Table of mean nearest-neighbour distance and density for crystals that contain tantalum

Calculations with PET-MAD-S 1.6, performed in UPET 0.3.1, yield the mean nearest-neighbour distance and density of the 12 crystals that contain tantalum listed below.

```
crystal     structure  mean nearest-neighbour distance (Å)  density (g/cm³)
ZrTa3Si4           Pm                                2.498             9.95
Ta3NbNi8         P3m1                                2.484            12.12
Zr2HfTa3N6       Pmm2                                2.213            12.04
TaW2            P-3m1                                2.768            18.36
LaTa2AgO7       I-4m2                                2.036             7.40
Ta2NbV3N6        P31m                                1.916             8.14
SrTaNO2          Ama2                                2.126             7.99
TiTa           P4/nmm                                2.845            10.75
Ta2Ni          I4/mcm                                2.553            15.19
SrTaNb2C6          Cm                                1.717             6.97
ScTaRu2       Heusler                                2.751            11.09
Ta4VCN4            Cm                                2.171            13.29
```

The mean nearest-neighbour distance and the density tend to rise together across the table. An exception is TiTa compared with Ta4VCN4. Although TiTa has the larger mean nearest-neighbour distance, 2.845 Å against 2.171 Å, its density of 10.75 g/cm³ is lower than the 13.29 g/cm³ of Ta4VCN4. The largest mean nearest-neighbour distance in the table belongs to TiTa, with 2.845 Å, and the smallest to SrTaNb2C6, with 1.717 Å. The mean nearest-neighbour distance hardly distinguishes TaW2 from ScTaRu2 (2.768 Å against 2.751 Å). The density, however, is 18.36 g/cm³ for TaW2 and 11.09 g/cm³ for ScTaRu2.